## Crystals of space group P-43m that contain arsenic: elastic constant C44, lattice parameter a and longitudinal speed of sound

Calculated with MACE-MPA-0 in MACE, the elastic constant C44, lattice parameter a and longitudinal speed of sound of 14 crystals of space group P-43m that contain arsenic are collected in the table below.

```
crystal	C44 (GPa)	a (Å)	longitudinal speed of sound (km/s)
Al4As3P	51.39	5.658	6.5
Ga3BAs4	47.21	5.527	4.9
Ga3AlAs4	46.98	5.737	4.9
Al4SbAs3	43.22	5.827	5.4
Ga4SbAs3	41.56	5.860	4.2
Ga3InAs4	39.56	5.869	4.2
Al4Sb3As	34.43	6.081	4.7
In4As3P	32.38	6.136	4.1
In4SbAs3	27.43	6.306	3.7
In4Sb3As	26.23	6.512	3.5
In4As3N	22.52	5.880	3.8
Nb2Cd3As4	16.72	6.062	3.6
Cu3AsSe4	14.82	5.631	3.6
Y2Mg3As4	9.57	6.426	4.5
```

At 6.5 km/s, the longitudinal speed of sound of Al4As3P is the highest in the set. That of In4Sb3As, 3.5 km/s, is the lowest. Crystals with a higher longitudinal speed of sound mostly have a higher elastic constant C44 as well.

The tendency does not hold for Y2Mg3As4 and In4SbAs3. Of the two, Y2Mg3As4 has the higher longitudinal speed of sound (4.5 km/s against 3.7 km/s), while its elastic constant C44 is lower: 9.57 GPa against 27.43 GPa. Of the entries, 4 contain aluminium, and their mean longitudinal speed of sound is 5.4 km/s, compared with 4.0 km/s for the remaining crystals. Along the series Al4SbAs3 5.4 km/s, Ga4SbAs3 4.2 km/s, In4SbAs3 3.7 km/s, where one element moves down its group, the longitudinal speed of sound falls at each step.